We calculated band gaps for 8 crystals that contain aluminium with revPBE, using FLEUR MaX-R8.1, and put the results in the table below. For the structures, we started from ones relaxed with PBE. Just to be clear, the mean atomic mass comes from the formula, not from the calculations.

<table>
<tr><th>crystal</th><th>band gap (eV)</th><th>mean atomic mass (u)</th></tr>
<tr><td>Al6Co3AgRu2 (P-3m1)</td><td>0.00</td><td>54.1</td></tr>
<tr><td>Al3NiPt (P3m1)</td><td>0.00</td><td>66.9</td></tr>
<tr><td>Zr2AlN (P6_3/mmc)</td><td>0.00</td><td>55.9</td></tr>
<tr><td>TaAlPb2O6 (P4/mmm)</td><td>1.63</td><td>71.8</td></tr>
<tr><td>GaAlN2 (Pmc2_1)</td><td>2.87</td><td>31.2</td></tr>
<tr><td>ScAlN2 (P3m1)</td><td>3.21</td><td>25.0</td></tr>
<tr><td>LiAlO2 (R-3m)</td><td>4.06</td><td>16.5</td></tr>
<tr><td>Al2O3 (C2/m)</td><td>4.57</td><td>20.4</td></tr>
</table>

Of the crystals listed, 3 contain oxygen. Their band gap averages 3.42 eV, against 1.22 eV for the remaining ones. Mean atomic mass and band gap mostly pull in opposite directions in this table. It doesn't hold for TaAlPb2O6 compared with Al6Co3AgRu2. Its mean atomic mass is higher (71.8 u against 54.1 u), yet its band gap, at 1.63 eV, is larger than that of Al6Co3AgRu2, at 0.00 eV. Keep in mind that revPBE tends to give band gaps that are smaller than the measured values.